The table below lists 8 cadmium-doped crystals that contain selenium. For each crystal it gives the gap between filled and empty levels, change in volume per atom, distance to the site's neighbours and substitution energy. All values were calculated with r2SCAN in VASP 6.6.1.

| crystal | crystal structure | defect | gap between filled and empty levels (eV) | change in volume (%) | mean distance to neighbours (Å) | substitution energy (eV) |
|---|---|---|---|---|---|---|
| NaCrSe2 | R-3m | Cd-doped, cell of 28 atoms | 0.2 | -0.025 | 2.904 | 1.913 |
| InHgAsSe | R3m | Cd-doped, cell of 28 atoms | 0.0 | -0.236 | 2.635 | 1.042 |
| Zn3SeS2 | P3m1 | Cd-doped, cell of 36 atoms | 1.9 | 1.525 | 2.563 | 0.553 |
| Mg2SeS | R3m | Cd-doped, cell of 28 atoms | 3.2 | 0.767 | 2.595 | 1.593 |
| Zn2SeS | P-4m2 | Cd-doped, cell of 32 atoms | 2.1 | 1.644 | 2.518 | 0.428 |
| Ag3AsSe4 | I-42m | Cd-doped, cell of 32 atoms | 0.0 | 0.898 | 2.666 | -0.747 |
| TlBiSeS | R3m | Cd-doped, cell of 28 atoms | 0.0 | -1.446 | 2.887 | 0.939 |
| InCuSe2 | I-42d | Cd-doped, cell of 32 atoms | 0.0 | -0.288 | 2.642 | 0.309 |

There is a tendency in the table. Crystals with a larger gap between filled and empty levels generally show a larger change in volume per atom. It holds for most crystals, but not necessarily for all. Take Cd-doped NaCrSe2 and Cd-doped Ag3AsSe4 as a counterexample. Their gap between filled and empty levels values are 0.2 eV and 0.0 eV. Their change in volume per atom values are -0.025 % and 0.898 %. So Cd-doped NaCrSe2 has the larger gap between filled and empty levels, but its change in volume per atom is smaller. Some crystals contain sulfur. There are 4 of them. On average, their gap between filled and empty levels is 1.8 eV. For the others, the average is 0.1 eV.